Calculated band gaps of crystals of space group P-1

Calculated values of band gaps follow for 9 crystals of space group P-1. Method: LAK. Program: VASP. Before these calculations, each structure was relaxed using PBE. The column of mean atomic mass needs no calculation, only the formula.

```
crystal      band gap (eV)  mean atomic mass (u)
MgMoH2O5              4.48                 22.47
KInBP2HO9             4.85                 24.78
Ca8SbAsP2I4           1.76                 67.93
RbInBP2HO9            4.81                 27.87
HfSi2SnO8             3.60                 40.11
Y2Sc4AlInN8           1.27                 38.22
TaNbRe2Si8            0.00                 72.58
Sc2Al3GaN6            2.18                 27.05
BiSbAs2O10            1.48                 45.76
```

Of the crystals listed, KInBP2HO9 has the largest band gap (4.85 eV). The smallest belongs to TaNbRe2Si8 (0.00 eV). Broadly, as the band gap rises here, the mean atomic mass falls. Ca8SbAsP2I4 and Y2Sc4AlInN8 are an exception. The band gap of Ca8SbAsP2I4, 1.76 eV, exceeds that of Y2Sc4AlInN8, 1.27 eV, yet the mean atomic mass of Ca8SbAsP2I4 is higher: 67.93 u against 38.22 u. The 3 crystals that contain hydrogen have a mean band gap of 4.71 eV. The others average 1.72 eV.